Here are 8 point defects in crystals that contain oxygen with their maximum gap near the Fermi level, distance to the site's neighbours and change in volume per atom. The values come from SG4 calculations run in VASP 6.6.1.

| crystal | crystal structure | defect | max. gap near the Fermi level (eV) | mean distance to neighbours (Å) | change in volume (%) |
|---|---|---|---|---|---|
| Sc2Si2O7 | C2/m | Lu-doped, cell of 33 atoms | 4.48 | 2.23 | 1.307 |
| MgAl2O4 | Cmcm | 2.5% S | 4.41 | 2.20 | 2.657 |
| SrO | rock salt | Se-doped, cell of 32 atoms | 2.89 | 2.81 | 4.897 |
| SrSiO3 | cubic perovskite | Ge-doped, cell of 40 atoms | 2.29 | 1.89 | 1.562 |
| BaTiO3 | Amm2 | Y-doped, cell of 40 atoms | 2.04 | 2.73 | -2.027 |
| ZnO | zinc blende | 6.25% H | 1.22 | 2.00 | 0.183 |
| Ta2O5 | Cmmm | 12.5% Bi | 1.08 | 2.07 | 1.942 |
| Ba2In2O5 | Ima2 | Se-doped, cell of 36 atoms | 0.84 | 2.52 | 4.205 |

Of all the crystals here, Se-doped Ba2In2O5 has the smallest maximum gap near the Fermi level, 0.84 eV, and Lu-doped Sc2Si2O7 the largest, 4.48 eV. Maximum gap near the Fermi level and distance to the site's neighbours show no clear connection in this set of crystals.